**Gap between filled and empty levels and maximum atomic spin moment of point defects in crystals that contain chlorine**

The table below lists the gap between filled and empty levels and maximum atomic spin moment of 9 point defects in crystals that contain chlorine, all calculated with LDA in SIESTA. The geometries used here come from an earlier relaxation with r2SCAN.

| crystal | crystal structure | defect | gap between filled and empty levels (eV) | max. spin moment of an atom (μB) |
|---|---|---|---|---|
| ZrTiP2Cl2 | – | Bi-doped, sheet, cell of 36 atoms | 0.061 | 0.14 |
| CsClO3 | R3m | Se-doped, cell of 35 atoms | 0.489 | 0.24 |
| CsRbPdCl6 | F-43m | Cl vacancy, cell of 35 atoms | 0.317 | 0.46 |
| YClO | P4/nmm | N-doped, cell of 24 atoms | 0.000 | 0.71 |
| CdCl2 | – | S-doped, sheet, cell of 36 atoms | 0.308 | 0.74 |
| BaClF | P4/nmm | S-doped, cell of 24 atoms | 0.031 | 0.84 |
| K3I2Cl | P-3m1 | S-doped, cell of 24 atoms | 0.000 | 0.86 |
| Rb2ZnNiCl6 | P-3m1 | Ba-doped, cell of 30 atoms | 0.000 | 1.25 |
| KFeCl4 | P2_1/c | Cl vacancy (site 2 of 4), cell of 23 atoms | 0.000 | 3.75 |

Gap between filled and empty levels and maximum atomic spin moment broadly run against each other here: a larger gap between filled and empty levels usually comes with a smaller maximum atomic spin moment. Compare the Cl vacancy in CsRbPdCl6 and Bi-doped ZrTiP2Cl2. Although the Cl vacancy in CsRbPdCl6 has the larger gap between filled and empty levels (0.317 eV, with 0.061 eV for Bi-doped ZrTiP2Cl2), its maximum atomic spin moment is larger, at 0.46 μB against 0.14 μB.